Crystals of two elements: calculated formation energy and product of resistivity and mean free path

We report the formation energy and product of resistivity and mean free path of 11 crystals of two elements. Every value results from a calculation with r2SCAN in the unnamed code.

| crystal | structure | formation energy (eV/atom) | resistivity × mean free path (×10⁻¹⁶ Ω m²) |
|---|---|---|---|
| TiC | rock salt | -1.04 | 23.138 |
| TiGe | Cmcm | -0.63 | 21.605 |
| In3Pd2 | P-3m1 | -0.56 | 14.884 |
| Pt3Si2 | P-3m1 | -0.54 | 9.032 |
| Zr3Si | Cu3Au type | -0.38 | 10.790 |
| Zr3Al | Cu3Au type | -0.32 | 14.598 |
| CsN2 | I4/mmm | -0.23 | 18.724 |
| VW | Fd-3m | -0.08 | 5.780 |
| AlCu3 | P-6m2 | -0.06 | 10.848 |
| AlCu2 | P4/nmm | -0.04 | 6.460 |
| NiCu3 | P4/mmm | 0.03 | 7.108 |

TiC has the largest product of resistivity and mean free path in the table (23.138 ×10⁻¹⁶ Ω m²), and VW has the smallest product of resistivity and mean free path (5.780 ×10⁻¹⁶ Ω m²). The formation energy and the product of resistivity and mean free path run in opposite directions: where the formation energy is higher, the product of resistivity and mean free path is usually smaller. CsN2 and Pt3Si2 illustrate a departure: the formation energy is -0.23 eV/atom for CsN2 and -0.54 eV/atom for Pt3Si2, but the product of resistivity and mean free path of CsN2 (18.724 ×10⁻¹⁶ Ω m²) is larger than that of Pt3Si2 (9.032 ×10⁻¹⁶ Ω m²).